Zinc vacancies in crystals that contain selenium: outward shift of the neighbours and maximum shift of a host atom

The table lists outward shift of the neighbours and maximum shift of a host atom for 13 zinc vacancies in crystals that contain selenium, calculated with Stillinger-Weber in LAMMPS.

```
crystal	crystal structure	defect	mean outward shift of neighbours (Å)	max. shift of a host atom (Å)
Zn3Cd3Se2S4	P3m1	Zn vacancy (next to 1 S and 3 Se), cell of 35 atoms	0.03	0.048
Zn4TeSe3	P-43m	Zn vacancy, cell of 31 atoms	0.00	0.132
Zn4TeSeS2	Pm	Zn vacancy (site 2 of 4), cell of 31 atoms	0.03	0.158
Zn3SeS2	P3m1	Zn vacancy (next to 4 S), cell of 23 atoms	-0.32	0.323
Zn6SeS5	P3m1	Zn vacancy (site 1 of 6), cell of 35 atoms	-0.33	0.329
Zn3CdSe2S2	Cmm2	Zn vacancy (site 2 of 2), cell of 31 atoms	-0.20	0.341
Zn4CdSeS4	Imm2	Zn vacancy (site 2 of 4), cell of 29 atoms	-0.33	0.353
ZnCd3Se3S	R3m	Zn vacancy, cell of 31 atoms	-0.22	0.367
Zn7Te3Se2S2	Cm	Zn vacancy (site 7 of 7), cell of 27 atoms	-0.23	0.374
Zn4CdTe4Se	R3m	Zn vacancy (site 1 of 4), cell of 29 atoms	-0.27	0.380
Zn5SeS4	I-4	Zn vacancy (next to 3 S and 1 Se), cell of 29 atoms	-0.37	0.410
Zn4Cd2Te3Se3	P3m1	Zn vacancy (site 1 of 4), cell of 35 atoms	-0.39	0.413
Zn2CdSe3	P3m1	Zn vacancy (site 2 of 2), cell of 23 atoms	-0.36	0.421
```

The maximum shift of a host atom and the outward shift of the neighbours largely run against each other: a larger maximum shift of a host atom usually comes with a smaller outward shift of the neighbours. The trend does not hold for the Zn vacancy in Zn7Te3Se2S2 and the Zn vacancy in Zn6SeS5. With 0.374 Å against 0.329 Å, the maximum shift of a host atom of the Zn vacancy in Zn7Te3Se2S2 is larger, while its outward shift of the neighbours, -0.23 Å against -0.33 Å, is larger.